Work function, surface energy, density of states near the Fermi level and mean nearest-neighbour distance of films that contain titanium

The table below lists the work function, surface energy, density of states near the Fermi level and mean nearest-neighbour distance of 6 films that contain titanium, calculated with r2SCAN+SOC in the unnamed plane-wave code.

```
crystal,crystal structure,film,work function (eV),surface energy (J/m²),DOS within 0.2 eV of the Fermi level (states/eV per atom),mean nearest-neighbour distance (Å)
Ti3Sn(10-11),P6_3/mmc,6.9 Å,3.5,2.0,1.327,2.7071
TiMo(010),Cmmm,4.7 Å,4.7,2.4,1.159,2.6315
TiMo8(100),I4/mmm,9.4 Å,4.1,3.6,0.751,2.6109
HfTi4N4(001),I4/m,8.4 Å,2.8,1.6,0.454,2.0491
TiRu2Si(110),Heusler,10.5 Å,4.3,2.7,0.387,2.5360
Hf2TiCN2(001),I4/mmm,6.9 Å,2.2,1.2,0.291,2.1742
```

In this set, a higher surface energy generally comes with a larger work function, although the relation is not strict. The rule does not hold for every pair. Although TiMo8(100) has the higher surface energy (3.6 J/m², compared with 2.4 J/m² for TiMo(010)), its work function of 4.1 eV is smaller than the 4.7 eV of TiMo(010). The highest surface energy in the table, 3.6 J/m², is found for TiMo8(100). At the other end, Hf2TiCN2(001) has the lowest surface energy, 1.2 J/m².